The table lists surface energy relative to the bulk and H2 and band gap for 6 films with (110) faces. All values were calculated with LDA in CP2K 2026.2.

| crystal | crystal structure | film | surface energy against bulk and H2 (J/m²) | band gap (eV) |
|---|---|---|---|---|
| Sn(110) | diamond | 9.5 Å, H-capped | 0.34 | 0.73 |
| SiGe(110) | zinc blende | 15.7 Å, H-capped | 0.06 | 0.80 |
| GeSn(110) | zinc blende | 6.5 Å, H-capped | 0.26 | 1.12 |
| SiGe2Sn(110) | I-42d | 8.4 Å, H-capped | 0.17 | 1.18 |
| Si(110) | diamond | 5.8 Å, H-capped | -0.02 | 1.46 |
| Ge(110) | Ia-3 | 4.9 Å, H-capped | 0.05 | 1.56 |

The band gap and the surface energy relative to the bulk and H2 tend to move in opposite directions in this table. The tendency fails for GeSn(110) and SiGe(110). The band gap is 1.12 eV for GeSn(110) and 0.80 eV for SiGe(110). The surface energy relative to the bulk and H2 is 0.26 J/m² for GeSn(110) and 0.06 J/m² for SiGe(110), so that of GeSn(110) is higher. The surface energy relative to the bulk and H2 is highest for Sn(110) (0.34 J/m²). It is lowest for Si(110) (-0.02 J/m²). The 3 crystals that contain tin have a mean surface energy relative to the bulk and H2 of 0.26 J/m². For the others the mean is 0.03 J/m².